### Crystals of space group P3 and their calculated band gaps

For 6 crystals of space group P3, the band gaps were obtained from PBE0@PBE calculations in GPAW 26.7.0 and are collected in the following table. The crystal structures had been relaxed beforehand with r2SCAN. The values of the mean atomic mass follow from the formula of each crystal and are not computed quantities.

```
crystal    mean atomic mass (u)  band gap (eV)
Si2GeSnS8                 42.00            2.6
Si2GeSnO8                 31.29            6.1
ZrSi2GeO8                 29.00            7.3
Cd6Te4SeS                107.99            1.8
AlGa4InN6                 42.06            3.6
Si3GeO8                   23.74            7.5
```

- A tendency for the mean atomic mass to be lower in crystals whose band gap is larger can be seen in the table.
- An exception is found for AlGa4InN6 and Si2GeSnS8. The band gap of AlGa4InN6 is larger (3.6 eV against 2.6 eV), yet its mean atomic mass is higher (42.06 u against 42.00 u).
- Among the crystals considered, Si3GeO8 has the largest band gap, at 7.5 eV, while the smallest band gap, 1.8 eV, is obtained for Cd6Te4SeS.